**Band gap and electron affinity across a set of films with (11-20) faces**

The table gives calculated values of the band gap and electron affinity for 11 films with (11-20) faces. The calculations were done in GPAW with HSE06@PBE. Before these calculations, the crystal structures were relaxed with PBEsol, which is another method.

| crystal | crystal structure | film | band gap (eV) | electron affinity (eV) |
|---|---|---|---|---|
| Al2GaAs2P(11-20) | P3m1 | 5.9 Å | 0.96 | 4.806 |
| Al2InP3(11-20) | P3m1 | 7.9 Å | 2.08 | 3.955 |
| AlGaSbP(11-20) | R3m | 8.2 Å | 1.43 | 3.865 |
| Al2GaInP4(11-20) | P3m1 | 9.8 Å | 2.24 | 3.674 |
| Zn2TeS(11-20) | R3m | 8.1 Å | 2.75 | 3.252 |
| CaMg2Bi2(11-20) | P-3m1 | 9.5 Å | 1.10 | 3.196 |
| BaTlSiH(11-20) | P3m1 | 9.0 Å | 0.85 | 3.150 |
| CsNbF6(11-20) | R-3 | 12.0 Å | 8.08 | 3.137 |
| Zn2PI(11-20) | P3m1 | 4.0 Å | 3.71 | 2.727 |
| YAlO3(11-20) | R-3c | 10.5 Å | 5.80 | 2.033 |
| SrClF(11-20) | P6_3/mmc | 4.1 Å | 7.20 | 1.628 |

When the crystals are compared, those with a larger electron affinity usually show a smaller band gap, though there may be exceptions. An exception is Al2InP3(11-20): its electron affinity is larger than that of BaTlSiH(11-20) (3.955 eV against 3.150 eV), yet its band gap is larger (2.08 eV against 0.85 eV). BaTlSiH(11-20) and CsNbF6(11-20) are almost equal in electron affinity, at 3.150 eV and 3.137 eV, yet they differ clearly in band gap, which is 0.85 eV for BaTlSiH(11-20) and 8.08 eV for CsNbF6(11-20). The largest electron affinity is found for Al2GaAs2P(11-20) and the smallest for SrClF(11-20), with values of 4.806 eV and 1.628 eV. The mean electron affinity is 4.115 eV for the 3 crystals that contain gallium and 2.885 eV for the others.